Calculations with GFN1-xTB in tblite 0.8.0 give the effective electron mass, mean nearest-neighbour distance and band gap of the 12 crystals of three elements listed below.

```
crystal          electron mass (mₑ)  mean nearest-neighbour distance (Å)  band gap (eV)
SiGeC14 (Imm2)                 0.67                                 1.60           3.15
GeSnC14 (Imm2)                 0.74                                 1.60           1.23
SiGe3C4 (P-43m)                0.52                                 1.96           2.99
B3AsP2 (Cmc2_1)                0.53                                 1.99           2.34
B4AsP3 (P-43m)                 0.44                                 1.99           1.84
WMoS4 (C2/m)                   0.78                                 2.42           1.48
W4SeS7 (P3m1)                  0.60                                 2.43           1.23
W4TeS7 (Cm)                    0.84                                 2.44           1.47
W4TeS7 (P3m1)                  0.93                                 2.44           0.79
Cu6Br5Cl (P31m)                0.33                                 2.45           2.13
Cu3I2Br (Cm)                   0.21                                 2.61           2.42
Ag3BrCl2 (Immm)                0.70                                 2.78           1.73
```

The band gap and the effective electron mass tend to move in opposite directions: a larger band gap usually comes with a smaller effective electron mass. SiGeC14 and B4AsP3 go against the tendency. With 3.15 eV against 1.84 eV, the band gap of SiGeC14 is larger, while its effective electron mass, 0.67 mₑ, is larger than that of B4AsP3, 0.44 mₑ.

Another exception: WMoS4 has a larger band gap than W4SeS7 (1.48 eV against 1.23 eV), yet its effective electron mass is larger, 0.78 mₑ compared with 0.60 mₑ. The band gap ranges from 0.79 eV for W4TeS7 (P3m1) to 3.15 eV for SiGeC14.